We calculated the band gap, electron affinity and ionisation energy of 11 films that contain caesium with HSE06@PBE, using GPAW 26.7.0, and the results are given below. The geometries used here came from an earlier relaxation with r2SCAN.

```
crystal          crystal structure    film  band gap (eV)  electron affinity (eV)  ionisation energy (eV)
CsRbO2(100)                   Imm2  10.5 Å          2.354                    0.91                     3.3
CsAuO(100)                    Cmcm   5.8 Å          2.300                    1.06                     3.4
CsLiS(11-20)              P6_3/mmc   4.3 Å          2.936                    1.24                     4.2
Cs2TlMoF6(110)               Fm-3m  13.5 Å          2.383                    1.85                     4.2
Cs2Te3(110)                 Cmc2_1   6.9 Å          1.865                    2.56                     4.4
CsGeCl3(11-20)                 R3m  11.6 Å          3.630                    2.60                     6.2
CsGeBr2Cl(010)                  Cm  12.0 Å          3.454                    2.80                     6.3
CsI3(001)                     Pnma  15.1 Å          2.765                    3.82                     6.6
CsKF2(110)                  P4/mmm  11.4 Å          6.246                    0.64                     6.9
Cs2SnCl6(111)                Fm-3m  17.9 Å          4.138                    3.65                     7.8
Cs2NaInCl6(110)              Fm-3m   7.4 Å          4.630                    3.25                     7.9
```

A higher ionisation energy tended to go with a larger band gap. This did not hold for Cs2Te3(110) and CsRbO2(100). Cs2Te3(110) had a higher ionisation energy (4.4 eV, against 3.3 eV for CsRbO2(100)), and yet its band gap was smaller: 1.865 eV against 2.354 eV. For band gap, the extremes were CsKF2(110) at 6.246 eV and Cs2Te3(110) at 1.865 eV.